### Formation energy and mean nearest-neighbour distance in a set of crystals of space group Pm

We calculated the formation energy and mean nearest-neighbour distance of 9 crystals of space group Pm with SevenNet-l3i5+D3(BJ), using SevenNet, and the results are collected in the table.

| crystal | formation energy (eV/atom) | mean nearest-neighbour distance (Å) |
|---|---|---|
| MgCd3O4 | -1.4163 | 2.0950 |
| In4Se3S | -0.5152 | 2.6103 |
| RbNaH2O2 | -1.3158 | 1.4857 |
| CsNaH2O2 | -1.2994 | 1.5045 |
| KNaH2O2 | -1.3572 | 1.4685 |
| MgZn2CdO4 | -1.6321 | 2.0061 |
| Bi4Se5S | -0.4113 | 2.8597 |
| GaInSeS | -0.5785 | 2.4829 |
| Mo4Se3S5 | -0.8795 | 2.4372 |

As a rule, though not a strict one, the crystals with a higher formation energy are also those with a larger mean nearest-neighbour distance. The tendency does not always hold. For RbNaH2O2 the formation energy is -1.3158 eV/atom, for MgCd3O4 it is -1.4163 eV/atom. The mean nearest-neighbour distance of RbNaH2O2 is 1.4857 Å, which is smaller than the 2.0950 Å of MgCd3O4.